Results for films that contain silicon: density of states near the Fermi level and work function

The following table contains calculated values of the density of states near the Fermi level and work function for 17 films that contain silicon. The calculations were performed in VASP 6.6.1 with LDA. The calculations were performed on structures that had been relaxed beforehand with PBEsol.

| crystal | crystal structure | film | DOS within 0.2 eV of the Fermi level (states/eV per atom) | work function (eV) |
|---|---|---|---|---|
| MnCoSi(100) | Pnma | 11.2 Å | 0.92 | 4.4 |
| ZrSi(001) | Pnma | 7.9 Å | 0.87 | 4.1 |
| TaSi2(0001) | P6_222 | 8.7 Å | 0.74 | 4.4 |
| MnSi(001) | P2_13 | 9.0 Å | 0.73 | 4.6 |
| ThPd2Si2(100) | – | 10 Å, Pd at the surface | 0.70 | 4.4 |
| LaNi2SiGe(110) | I4mm | 8.2 Å | 0.68 | 4.0 |
| TiSiGe(010) | Fdd2 | 10.8 Å | 0.68 | 4.2 |
| Ni4SiGe(010) | – | 10 Å, Ge at the surface | 0.62 | 4.9 |
| ZrTiSi2(100) | Pmn2_1 | 7.4 Å | 0.61 | 4.0 |
| PdPtSiGe(100) | Pmn2_1 | 3.6 Å | 0.56 | 5.0 |
| WSiGe(010) | Pmmn | 16.0 Å | 0.54 | 4.7 |
| PtIrSiGe(010) | P2_1/m | 5.4 Å | 0.48 | 5.0 |
| WMoSi4(110) | Imma | 7.8 Å | 0.45 | 5.0 |
| NbSiAs(100) | P4/nmm | 10.4 Å | 0.42 | 4.7 |
| Pt2SiGe(001) | P2_1/c | 11.0 Å | 0.36 | 5.1 |
| RuSi(110) | CsCl type | 12.4 Å | 0.32 | 5.2 |
| Si4Ge2SnC3(100) | I-4m2 | 6.9 Å | 0.23 | 4.8 |

- As a rule, though not without exceptions, the crystals with the higher density of states near the Fermi level are those with the smaller work function.
- The tendency is not followed by MnSi(001) and ZrTiSi2(100). Here MnSi(001) has the higher density of states near the Fermi level, 0.73 states/eV per atom compared with 0.61 states/eV per atom, while its work function of 4.6 eV is larger than the value of 4.0 eV for ZrTiSi2(100).
- A second exception is given by MnCoSi(100) and LaNi2SiGe(110). Of the two, the higher density of states near the Fermi level belongs to MnCoSi(100) (0.92 states/eV per atom, against 0.68 states/eV per atom for LaNi2SiGe(110)), while its work function of 4.4 eV is nonetheless larger than the 4.0 eV of LaNi2SiGe(110).
- Of the crystals in the table, MnCoSi(100) has the highest density of states near the Fermi level, at 0.92 states/eV per atom, and Si4Ge2SnC3(100) has the lowest, at 0.23 states/eV per atom.